## Calculated Poisson's ratio, formation energy and transverse speed of sound of crystals that contain mercury

The table below lists the Poisson's ratio, formation energy and transverse speed of sound of 15 crystals that contain mercury, calculated with PET-OMat-S+D3(BJ) in UPET 0.3.1.

```
crystal,structure,Poisson's ratio,formation energy (eV/atom),transverse speed of sound (km/s)
Zn3HgS4,P3m1,0.3270,-0.6763,2.290
ZnBeCdHgS4,Cm,0.3487,-0.6345,2.086
MgZn2HgSe2S2,P1,0.3457,-0.7406,1.996
Zn3HgSe4,Cm,0.3311,-0.5094,1.897
Mg3HgSe4,P-43m,0.3750,-0.9487,1.717
MgCdHg2SeS3,Pm,0.3693,-0.5956,1.646
Cd3HgTeSe2S,Cm,0.3688,-0.4200,1.478
Cd4HgTeSe4,Cm,0.3720,-0.4249,1.472
Cd4HgTe2Se3,Cm,0.3720,-0.3895,1.431
Cd4HgTe3Se2,Imm2,0.3679,-0.3573,1.420
ZnHg3Se4,Cm,0.3674,-0.2599,1.376
Hg2TeSe,R3m,0.3616,-0.1085,1.304
Hg2SeS,Cc,0.3802,-0.1678,1.296
CdHg3Te3Se,Cm,0.3683,-0.1727,1.248
Hg4Te3Se,Cm,0.3701,-0.0949,1.196
```

- In terms of formation energy, the extremes are Hg4Te3Se (−0.0949 eV/atom) and Mg3HgSe4 (−0.9487 eV/atom).
- There is a broad tendency for a higher transverse speed of sound to go with a lower formation energy.
- For ZnBeCdHgS4 and Mg3HgSe4 the pattern is reversed: ZnBeCdHgS4 has the higher transverse speed of sound (2.086 km/s vs 1.717 km/s) but the higher formation energy (−0.6345 eV/atom vs −0.9487 eV/atom).
- For the 3 entries that contain magnesium, the mean formation energy comes to −0.7616 eV/atom. For all other entries it is −0.3513 eV/atom.